The following table holds calculated maximum shift of a host atom and density of states near the Fermi level for 12 point defects in crystals that contain titanium. VASP was used with r2SCAN for all of them.

```
crystal      crystal structure                                                            defect  max. shift of a host atom (Å)  DOS within 0.4 eV of the Fermi level (states/eV per atom)
Ti2SiGe                   Pmmm                               Ge-on-Si antisite, cell of 32 atoms                           0.08                                                        0.6
HfTi2N3                 I4/mmm               N vacancy (next to 4 Hf and 2 Ti), cell of 29 atoms                           0.03                                                        0.4
TiWN2                     P3m1                N vacancy (next to 3 Ti and 1 W), cell of 31 atoms                           0.28                                                        0.5
Ti2NbMoN4                P-3m1                               Mo-on-Nb antisite, cell of 32 atoms                           0.02                                                        0.6
TiSi                      Cmmm                                  H interstitial, cell of 33 atoms                           0.38                                                        0.5
HfTi2CN2                  Imm2                         N vacancy (site 2 of 2), cell of 29 atoms                           0.09                                                        0.3
Zr2TiN3                   P2/m                        Zr vacancy (site 3 of 3), cell of 23 atoms                           0.16                                                        0.3
Zr2HfTiN4                 Pmm2                               Zr-on-Ti antisite, cell of 32 atoms                           0.04                                                        0.3
TiAl6W                    C2/m  Ti-on-Al antisite (next to 8 Al, 2 Ti and 2 W), cell of 24 atoms                           0.11                                                        0.3
ZrHfTiN3                  P2/m                               Hf-on-Zr antisite, cell of 24 atoms                           0.04                                                        0.3
TiTa2NbAl12               Pmmm                               Al-on-Ta antisite, cell of 32 atoms                           0.04                                                        0.3
Ti5Si3                P6_3/mcm                                      Si vacancy, cell of 31 atoms                           0.07                                                        0.8
```

The maximum shift of a host atom ranges from 0.02 Å for the Mo-on-Nb antisite in Ti2NbMoN4 to 0.38 Å for the H interstitial in TiSi. In this table the density of states near the Fermi level and the maximum shift of a host atom show no clear relation.